Calculated with HSE06 in the unnamed code, the density of states near the Fermi level and Fermi velocity of 8 crystals of three elements are collected in the table below. All calculations start from structures relaxed with r2SCAN.

| crystal | structure | DOS within 0.2 eV of the Fermi level (states/eV per atom) | mean Fermi velocity (×10⁵ m/s) |
|---|---|---|---|
| La2SiGe | Amm2 | 0.65 | 3.61 |
| Ti2CuMo | Heusler | 0.63 | 4.17 |
| V2AlC | R3m | 0.42 | 4.26 |
| Ti2NiMo | Heusler | 0.33 | 4.35 |
| TiAl2Ni | P4/mmm | 0.32 | 5.65 |
| Ti2SiN | R3m | 0.23 | 7.14 |
| TaAl2Cu | P4/mmm | 0.20 | 7.89 |
| NiAuSn2 | P-3m1 | 0.36 | 9.41 |

Of all entries, NiAuSn2 has the highest Fermi velocity, at 9.41 ×10⁵ m/s, and La2SiGe the lowest, at 3.61 ×10⁵ m/s. As a rule, a higher density of states near the Fermi level goes with a lower Fermi velocity in this table, though not in every case. NiAuSn2 and TiAl2Ni go against this tendency. The density of states near the Fermi level of NiAuSn2 is higher (0.36 states/eV per atom against 0.32 states/eV per atom), but its Fermi velocity is higher (9.41 ×10⁵ m/s against 5.65 ×10⁵ m/s).